# Calculated Fermi velocity, volume per atom and density of crystals of two elements

The table below lists the Fermi velocity, volume per atom and density of 10 crystals of two elements, as calculated with PBEsol in VASP.

```
crystal,structure,mean Fermi velocity (×10⁵ m/s),volume per atom (Å³),density (g/cm³)
MgCd3,R-3m,10.969,21.09,7.116
TaO,rock salt,8.076,11.00,14.871
CoSi,zinc blende,5.804,15.87,4.551
PtRu3,R-3m,5.166,13.77,15.025
PtMo,Pmma,3.783,14.87,16.245
ZrAl,CsCl type,3.433,18.88,5.198
TiTa,P4/nmm,3.368,17.11,11.104
ZrNb2,I4/mmm,3.313,18.99,8.074
Co2Pd,P4/mmm,2.339,15.27,8.132
ThCo2,P6/mmm,1.443,17.11,11.322
```

The highest Fermi velocity in the table belongs to MgCd3 (10.969 ×10⁵ m/s). The lowest belongs to ThCo2 (1.443 ×10⁵ m/s). Comparing volume per atom with Fermi velocity across the table does not reveal a consistent trend.